We calculated the minimum direct gaps of 7 crystals that contain hafnium. The method was HSE06@PBE, and the runs were done in GPAW. The geometries were fixed in advance. They had been relaxed with PBEsol. The mean atomic mass is not a calculated result. It follows directly from the formula.

```
crystal              mean atomic mass (u)  minimum direct gap (eV)
RbHfAgTe3 (P2_1/m)                 125.77                    0.884
ZrHfPb2O6 (Fm-3m)                   78.01                    3.507
Hf5SiN8 (R-3m)                      73.76                    2.481
BaHf2O5 (C2/m)                      71.79                    5.685
SrHfSnPbO6 (P4/mmm)                 68.80                    4.140
Zr3HfO8 (I-42m)                     48.35                    6.177
HfSi2GeO8 (Imm2)                    36.27                    4.572
```

Now compare the mean atomic mass with the minimum direct gap. Crystals whose mean atomic mass is higher mostly have a smaller minimum direct gap. This is a tendency, not a strict rule. Compare ZrHfPb2O6 with Hf5SiN8. The mean atomic mass is 78.01 u for ZrHfPb2O6 and 73.76 u for Hf5SiN8. The minimum direct gap is 3.507 eV for ZrHfPb2O6 and 2.481 eV for Hf5SiN8. So here the trend breaks, since the minimum direct gap of ZrHfPb2O6 is larger. Zr3HfO8 has the largest minimum direct gap here, 6.177 eV. RbHfAgTe3 has the smallest, 0.884 eV.